This page collects calculated net spin moments per atom for 7 crystals of space group P3m1. The calculations used vdW-DF as implemented in SIESTA. Before these calculations, all structures had been relaxed with PBEsol. The column for mean atomic mass is taken from the formula of each crystal rather than calculated.

```
crystal	net moment per atom (μB)	mean atomic mass (u)
Co3Ni4Cu3	0.661	60.22
CoNiGe	0.058	63.42
TiSi2SnC2	0.043	41.13
TiNb3Co8	0.245	66.50
CoNiSn	0.202	78.78
InCoNi	0.365	77.48
TiCo8W3	0.011	89.24
```

In this set, the net spin moment per atom does not follow the mean atomic mass in any clear way. Of all entries, Co3Ni4Cu3 reaches the largest net spin moment per atom with 0.661 μB, while TiCo8W3 stays at 0.011 μB, the smallest value listed.